## Computed Young's modulus, mean nearest-neighbour distance and Debye temperature across crystals that contain yttrium

Below are 11 crystals that contain yttrium with their Young's modulus, mean nearest-neighbour distance and Debye temperature, each calculated in UPET using PET-OMat-S.

| crystal | Young's modulus (GPa) | mean nearest-neighbour distance (Å) | elastic Debye temperature (K) |
|---|---|---|---|
| YMg (P-6m2) | 40.41 | 3.33 | 235.5 |
| Y2O3 (P-3m1) | 111.01 | 2.28 | 381.8 |
| YScV2O8 (I-4) | 138.77 | 1.85 | 509.1 |
| Y3Al5N8 (Cm) | 142.42 | 1.97 | 514.2 |
| YNiIr (Imma) | 162.64 | 2.72 | 304.9 |
| YSc2Ga2N5 (R3m) | 167.15 | 2.23 | 492.9 |
| YAl2InN4 (Pm) | 167.42 | 1.97 | 510.2 |
| YZnSiN3 (Cc) | 179.25 | 1.87 | 534.3 |
| YNbO4 (Cmmm) | 185.24 | 2.05 | 523.0 |
| YSc3AlInN6 (Cm) | 259.78 | 2.18 | 648.3 |
| HoY3N4 (Pm-3m) | 288.25 | 2.45 | 561.6 |

Of all entries, YSc3AlInN6 has the highest Debye temperature, 648.3 K, and YMg the lowest, 235.5 K. As a rule, where the Young's modulus is higher, the Debye temperature is higher too. Not every pair follows the rule. The Young's modulus of YNiIr is higher than that of YScV2O8, 162.64 GPa against 138.77 GPa, yet its Debye temperature, 304.9 K, is lower than that of YScV2O8, 509.1 K. A further exception involves YSc2Ga2N5 and Y3Al5N8. Of the two, YSc2Ga2N5 has the higher Young's modulus (167.15 GPa versus 142.42 GPa) and yet the lower Debye temperature (492.9 K versus 514.2 K).